We calculate the formation energy and volume per atom of 10 crystals that contain molybdenum with PBE in GPAW, and the table below gives the results. We take the mean atomic mass from the formula, not from the calculations.

| crystal | structure | mean atomic mass (u) | formation energy (eV/atom) | volume per atom (Å³) |
|---|---|---|---|---|
| ReW6Mo | P-4m2 | 173.15 | 0.097 | 16.2 |
| ReMo | P3m1 | 141.08 | 0.208 | 15.5 |
| IrMo3 | Pm-3n | 120.02 | -0.106 | 15.5 |
| Ru11Mo | R32 | 100.64 | -0.014 | 13.9 |
| AlMo3 | Pm-3n | 78.71 | -0.238 | 15.3 |
| V2Mo8Si3Ge3 | C2 | 73.23 | -0.329 | 14.5 |
| TiMo2C3 | P-6m2 | 45.97 | -0.192 | 10.5 |
| CoMoSi4 | Cmme | 44.54 | -0.225 | 12.9 |
| Ti2Mo2CN3 | Pmm2 | 42.71 | -0.831 | 10.0 |
| MoSnO4F2 | Pmmm | 39.58 | -1.823 | 15.4 |

ReW6Mo has the largest volume per atom in the table, 16.2 Å³, and Ti2Mo2CN3 has the smallest volume per atom, 10.0 Å³. As a tendency, the table pairs a larger volume per atom with a higher mean atomic mass.

MoSnO4F2 and Ru11Mo go against this tendency: MoSnO4F2 has the larger volume per atom (15.4 Å³ against 13.9 Å³), yet its mean atomic mass is lower, 39.58 u against 100.64 u. A close match in volume per atom (15.5 Å³ for ReMo, 15.3 Å³ for AlMo3) does not carry over to the mean atomic mass, which is 141.08 u for ReMo and 78.71 u for AlMo3.